Volume per atom and net spin moment per atom of crystals of four elements

Calculated with PBE+U in VASP, the volume per atom and net spin moment per atom of 7 crystals of four elements are summarized in the following table.

```
crystal,structure,volume per atom (Å³),net moment per atom (μB)
K2CoAs2O7,P-42_1m,17.14,0.000
Cs3V3B2O12,P-62m,12.88,0.000
Cs2MgCoF6,P4/mmm,15.49,0.000
Sr2VGe2O8,P4bm,15.36,0.077
LiInNiF6,P-31c,11.84,0.222
Ba3MnCoO6,R-3c,14.89,0.364
NaLiV4O8,P-1,11.39,0.429
```

A larger volume per atom mostly goes together with a smaller net spin moment per atom. One departure from this trend involves Sr2VGe2O8 and Cs3V3B2O12: although the volume per atom of Sr2VGe2O8 is larger (15.36 Å³ versus 12.88 Å³), its net spin moment per atom, 0.077 μB, is larger than that of Cs3V3B2O12, 0.000 μB.